We calculated the formation energy and density of 14 crystals that contain arsenic using HSE06 as implemented in the unnamed code, and the results are collected in the following table. The column of mean atomic masses is derived from the formulas and is not a result of the calculations.

| crystal | structure | mean atomic mass (u) | formation energy (eV/atom) | density (g/cm³) |
|---|---|---|---|---|
| TiVAs | P4/nmm | 57.9 | −0.552 | 6.154 |
| In6Sb3As2P | Cm | 102.9 | −0.254 | 5.481 |
| Al4Sb3As | Pm-3m | 68.5 | −0.008 | 5.160 |
| In6SbAsP4 | C222 | 84.1 | −0.295 | 5.068 |
| In2BAsP2 | Cm | 62.9 | −0.103 | 5.002 |
| In4AsP3 | R3m | 78.4 | −0.338 | 4.937 |
| GaIn2AsP2 | Cm | 72.7 | −0.377 | 4.895 |
| AlInSbAs | P3m1 | 84.6 | −0.341 | 4.873 |
| Al4SbAs3 | Pm-3m | 56.8 | −0.146 | 4.841 |
| AlAs | NiAs type | 51.0 | −0.328 | 4.699 |
| AlAs | Cmcm | 51.0 | −0.276 | 4.679 |
| Al2AsP | P-6m2 | 40.0 | −0.372 | 3.923 |
| Al2AsP | P-3m1 | 40.0 | −0.374 | 3.922 |
| Al6SbAsP4 | C222 | 40.2 | −0.605 | 3.007 |

Across the table, the mean atomic mass generally follows the density: where the density is higher, the mean atomic mass is usually higher too. Not all pairs follow the trend. For TiVAs, the density is higher than for AlInSbAs (6.154 g/cm³ against 4.873 g/cm³), while the mean atomic mass of TiVAs (57.9 u) is lower than that of AlInSbAs (84.6 u).

Although its atoms are heavier, AlInSbAs is the less dense of the two because they take up more room, with a volume per atom of 28.832 Å³ against 15.625 Å³ for TiVAs. While the density hardly differs between AlInSbAs (4.873 g/cm³) and Al4SbAs3 (4.841 g/cm³), the mean atomic mass does, being 84.6 u for the former and 56.8 u for the latter.